**Single layers that contain tellurium and their calculated net spin moment per atom and density of states near the Fermi level**

The following table reports calculated net spin moment per atom and density of states near the Fermi level for 7 single layers that contain tellurium. The calculations were made with PBE, and CP2K was used throughout.

<table>
<tr><th>crystal</th><th>net moment per atom (μB)</th><th>DOS within 0.2 eV of the Fermi level (states/eV per atom)</th></tr>
<tr><td>MnTe</td><td>0.82</td><td>0.92</td></tr>
<tr><td>CoBiSbTe4</td><td>0.16</td><td>0.47</td></tr>
<tr><td>NiBiSbTe4</td><td>0.25</td><td>0.45</td></tr>
<tr><td>CrPTe4</td><td>0.45</td><td>0.29</td></tr>
<tr><td>VTeS</td><td>0.26</td><td>0.47</td></tr>
<tr><td>CrBi2Te2S2</td><td>0.57</td><td>0.56</td></tr>
<tr><td>CrTe2</td><td>0.82</td><td>0.54</td></tr>
</table>

Crystals with a larger net spin moment per atom tend, on the whole, to have a higher density of states near the Fermi level as well. Compare CrPTe4 and CoBiSbTe4: the net spin moment per atom is larger for CrPTe4 (0.45 μB against 0.16 μB), whereas the density of states near the Fermi level of CrPTe4 is lower (0.29 states/eV per atom against 0.47 states/eV per atom). This does not follow the tendency.